### Densities of states at the Fermi level of crystals of three elements

Calculations with PBE in FLEUR gave the densities of states at the Fermi level of 16 crystals of three elements, which are listed in the table. Before these calculations, all structures were relaxed with PBEsol. Unlike the other columns, the mean atomic mass came directly from the formula of each crystal.

| crystal | mean atomic mass (u) | DOS at the Fermi level (states/eV per atom) |
|---|---|---|
| Fe2CoNi (P4/mmm) | 57.33 | 1.05 |
| InFe3Rh4 (Pmmm) | 86.75 | 1.00 |
| MgCoTe2 (P-4m2) | 84.61 | 0.97 |
| Ti2AlN (P6_3/mmc) | 34.18 | 0.50 |
| Sc3AlN (Pm-3m) | 35.17 | 0.48 |
| TaNbP2 (P3m1) | 83.95 | 0.44 |
| Sc3GaN (Pm-3m) | 43.72 | 0.43 |
| CuAuPd (P2/m) | 122.31 | 0.32 |
| Ni3PdGe4 (Pm) | 71.63 | 0.27 |
| Zn5Ni4Pt (C2/m) | 75.68 | 0.26 |
| Zn2AsI (P-6m2) | 83.15 | 0.19 |
| YNbC2 (R-3m) | 51.46 | 0.17 |
| PdPtGe2 (P4mm) | 111.69 | 0.16 |
| ZrHfC2 (P4/mmm) | 73.43 | 0.14 |
| HfFeSe (half-Heusler) | 104.44 | 0.09 |
| YSc2N3 (P-3m1) | 36.81 | 0.01 |

The table showed no evident trend linking the density of states at the Fermi level to the mean atomic mass.